Listed here are 10 point defects in crystals that contain oxygen together with their gap between filled and empty levels and outward shift of the neighbours. All values were obtained from r2SCAN+D3(BJ) calculations carried out in the unnamed code.

```
crystal     crystal structure                                                                defect  gap between filled and empty levels (eV)  mean outward shift of neighbours (Å)
ScAlGa2O6                  R3                                   Al-on-Sc antisite, cell of 40 atoms                                     4.706                                 −0.13
Ba2LaTaO6                 R-3                                           O vacancy, cell of 29 atoms                                     0.517                                 −0.01
CaGa2O4                spinel                                          Ga vacancy, cell of 27 atoms                                     0.208                                  0.22
Y2O3                     Ia-3                             Y vacancy (site 1 of 2), cell of 39 atoms                                     0.190                                  0.22
AgCNO                    Cmcm                                           N vacancy, cell of 31 atoms                                     0.085                                 −0.62
Ti3GeO8                  C2/m                                          Ge vacancy, cell of 47 atoms                                     0.000                                  0.18
LiTaO3                    R3c                                   Li-on-Ta antisite, cell of 40 atoms                                     0.000                                  0.07
Ga4InCu3O8               Pmm2                     In-on-Ga antisite (site 1 of 2), cell of 32 atoms                                     0.000                                  0.11
NaLiNb2O6                  R3                                   Nb-on-Na antisite, cell of 40 atoms                                     0.000                                 −0.17
MgZnO2                   P3m1  Mg vacancy, +2% biaxial strain in the (0001) plane, cell of 35 atoms                                     0.000                                  0.27
```

A mean gap between filled and empty levels of 1.638 eV is found for the 3 crystals that contain gallium, against 0.113 eV for all others in the table. Knowing the outward shift of the neighbours of a crystal in this table gives little indication of its gap between filled and empty levels.